Results for point defects in crystals that contain iron: maximum atomic spin moment and density of states near the Fermi level

The maximum atomic spin moment and density of states near the Fermi level in the following table are calculated values. They were obtained with PBEsol in GPAW for 8 point defects in crystals that contain iron.

```
crystal  crystal structure                               defect  max. spin moment of an atom (μB)  DOS within 0.4 eV of the Fermi level (states/eV per atom)
Fe3Pt           Cu3Au type                             16.7% Mn                             2.796                                                        1.2
Fe6PdPt             P4/mmm                             16.7% Ru                             2.633                                                        1.2
Fe3Sn             P6_3/mmc  Fe-on-Sn antisite, cell of 24 atoms                             2.728                                                        0.9
TiFe2Sn            Heusler                             12.5% Co                             0.711                                                        0.5
TaFe2          cubic Laves  Ta-on-Fe antisite, cell of 24 atoms                             1.055                                                        1.3
FeSe             NiAs type                             6.25% As                             1.729                                                        1.0
FeCo6Pt             P4/mmm         Fe vacancy, cell of 31 atoms                             2.490                                                        1.2
Fe3O4                Fd-3m           Mn-doped, cell of 28 atoms                             3.936                                                        0.8
```

- In this table, the maximum atomic spin moment and the density of states near the Fermi level show no clear relation.
- Averaged over the 3 crystals that contain platinum, the density of states near the Fermi level comes to 1.2 states/eV per atom. The other crystals average 0.9 states/eV per atom.
- With 1.3 states/eV per atom, the density of states near the Fermi level of the Ta-on-Fe antisite in TaFe2 is the highest in this table. The density of states near the Fermi level of TiFe2Sn with 12.5% Co, 0.5 states/eV per atom, is the lowest.